# Formation energy, volume per atom and net spin moment per atom outside the frozen 4f shells of crystals that contain carbon

Each row is one of 14 crystals that contain carbon, with its formation energy, volume per atom and net spin moment per atom outside the frozen 4f shells as calculated with PBE in VASP.

| crystal | structure | formation energy (eV/atom) | volume per atom (Å³) | net moment per atom, without frozen 4f (μB) |
|---|---|---|---|---|
| NdCr4C4 | P4_2/nmc | 0.196 | 10.08 | 0.00 |
| HoCo3BC3 | P6_3/m | 0.179 | 10.30 | 0.00 |
| ErFe4C4 | P4_2/nmc | 0.112 | 8.99 | 0.11 |
| TmCo4C4 | P4_2/n | 0.084 | 9.75 | 0.00 |
| PrNi2C2 | Fddd | 0.051 | 12.20 | 0.00 |
| Sm2Co5B2C2 | Pbam | 0.006 | 11.15 | 0.00 |
| PrMn4C4 | P4_2/n | -0.019 | 10.11 | 0.10 |
| Pr2CrC2 | Pnma | -0.095 | 17.99 | 0.08 |
| Tb3Fe7C2 | P6_3/mmc | -0.099 | 13.36 | 0.82 |
| Er2Ga3Fe14C2 | C2/m | -0.155 | 12.64 | 1.22 |
| Nd3Ni13C2 | P6/mmm | -0.229 | 13.12 | 0.10 |
| Dy2Co7BC2 | P6/mmm | -0.249 | 11.30 | 0.19 |
| Er2MnC4 | Ibam | -0.282 | 12.71 | 0.12 |
| DyMn2PC | Cmcm | -0.708 | 13.04 | 0.42 |

Broadly, crystals with a larger net spin moment per atom outside the frozen 4f shells have a lower formation energy, though not every pair follows this. One exception is ErFe4C4 against Sm2Co5B2C2: ErFe4C4 has the larger net spin moment per atom outside the frozen 4f shells (0.11 μB against 0.00 μB), yet its formation energy is higher, 0.112 eV/atom against 0.006 eV/atom.

Measured volumes are usually a little smaller than those from PBE, so its densities are slightly too low. Calculations like these do not tell us whether every one of these crystals can actually be made, and some exist only on paper.